For 9 crystals that contain tellurium, the band gaps were calculated with PBEsol using GPAW with local orbitals, and the results are given in the following table. The crystal structures had been relaxed with HSE06 before these calculations were made. No calculation was needed for the mean atomic mass, which was derived from the formula of each crystal.

| crystal | structure | band gap (eV) | mean atomic mass (u) |
|---|---|---|---|
| SrCa2Te3 | C2/m | 1.583 | 91.76 |
| SrCa2Te3 | Immm | 1.579 | 91.76 |
| AlAgTe2 | I-42d | 1.083 | 97.51 |
| AlAgTeSe | I2_12_12_1 | 1.026 | 85.36 |
| Zn2AlCuTe4 | I-42m | 0.980 | 91.46 |
| Zn2AlCuTe4 | I-4 | 0.942 | 91.46 |
| Mg2Cd3Te3Se2 | Cm | 0.939 | 92.66 |
| Zn2AlCuTe4 | Ama2 | 0.570 | 91.46 |
| Ge4Te3Se | Cm | 0.367 | 94.04 |

The band gap and the mean atomic mass did not appear to be related in any clear way for these crystals. For the 3 crystals in the table that contain selenium, the band gap averaged 0.777 eV. The remaining crystals averaged 1.123 eV. No crystal in the table exceeded SrCa2Te3 (C2/m) in band gap (1.583 eV), and none fell below Ge4Te3Se (0.367 eV). Calculations of this type could not tell whether each of the crystals was possible to make, and a number of them existed only on paper.